The following entries cover 7 point defects in crystals that contain silicon. Their substitution energy, change in volume per atom and maximum atomic spin moment are calculated values, obtained with r2SCAN+D3(BJ) in the unnamed code.

```
crystal    crystal structure                      defect  substitution energy (eV)  change in volume (%)  max. spin moment of an atom (μB)
SiS2               CdI2 type  Fe-doped, cell of 27 atoms                       0.9                 -0.44                               2.0
BaSi2                 P4_332  Al-doped, cell of 48 atoms                       0.4                  0.58                               0.2
Si3N4                  I-43d  Al-doped, cell of 56 atoms                       1.3                  0.77                               0.1
SiC              zinc blende  Li-doped, cell of 54 atoms                       5.5                  0.86                               0.4
Mg2SiSnO6                 R3  Al-doped, cell of 40 atoms                       1.9                  1.28                               0.1
Si3SnO8                 Immm  Bi-doped, cell of 48 atoms                       5.1                  2.00                               0.2
In2Si2O7               Fd-3m  As-doped, cell of 44 atoms                       9.7                  5.03                               0.2
```

At one end of the range stands As-doped In2Si2O7, with a change in volume per atom of 5.03 %. At the other stands Fe-doped SiS2, with -0.44 %. Crystals with a higher substitution energy tend to have a larger change in volume per atom as well, although the relation is not strict. One exception is Fe-doped SiS2: its substitution energy of 0.9 eV is higher than the 0.4 eV of Al-doped BaSi2, but its change in volume per atom, -0.44 %, is smaller than that of Al-doped BaSi2, 0.58 %. The 3 crystals that contain oxygen have a mean change in volume per atom of 2.77 %, against 0.44 % for the others. The defects considered carry no charge, and their energies assume atoms are exchanged with the pure elements.